**Calculated gap between filled and empty levels, distance to the site's neighbours and change in volume per atom for point defects in crystals that contain barium**

I ran r2SCAN calculations in the unnamed code on 13 point defects in crystals that contain barium to get their gap between filled and empty levels, distance to the site's neighbours and change in volume per atom. The table gives the results.

| crystal | crystal structure | defect | gap between filled and empty levels (eV) | mean distance to neighbours (Å) | change in volume (%) |
|---|---|---|---|---|---|
| BaTiO3 | Amm2 | As-doped, cell of 40 atoms | 0.37 | 2.382 | 5.85 |
| Ba2In2O5 | Ima2 | Se-doped, cell of 36 atoms | 1.22 | 2.517 | 4.43 |
| BaHfN2 | P4/nmm | P-doped, cell of 32 atoms | 1.49 | 2.423 | 3.50 |
| BaBiO3 | R-3 | P-doped, cell of 30 atoms | 0.00 | 2.563 | 3.40 |
| BaMg2P2O8 | R-3 | 25% As | 5.43 | 1.689 | 2.00 |
| BaSi2 | P4_332 | Sn-doped, cell of 48 atoms | 0.18 | 2.656 | 1.30 |
| BaSrHf2O6 | Imm2 | 4.17% F | 0.00 | 2.211 | 0.51 |
| Ba2ZrHfO6 | P4/mmm | 4.17% F | 0.00 | 2.230 | 0.47 |
| Ba2LaRuO6 | P-1 | Ir-doped, cell of 40 atoms | 0.09 | 1.967 | 0.16 |
| Ba2SrTi3O9 | Pmm2 | 8.33% Ta | 0.00 | 1.983 | -0.01 |
| BaAgSeF | P4/nmm | Sr-doped, cell of 32 atoms | 1.71 | 2.480 | -1.19 |
| Ba3MoO6 | C2/m | Sr-doped, cell of 40 atoms | 2.40 | 2.472 | -1.65 |
| BaCaTi2O6 | Amm2 | Sr-doped, cell of 40 atoms | 2.55 | 2.791 | -2.14 |

The gap between filled and empty levels and the distance to the site's neighbours appear unrelated here.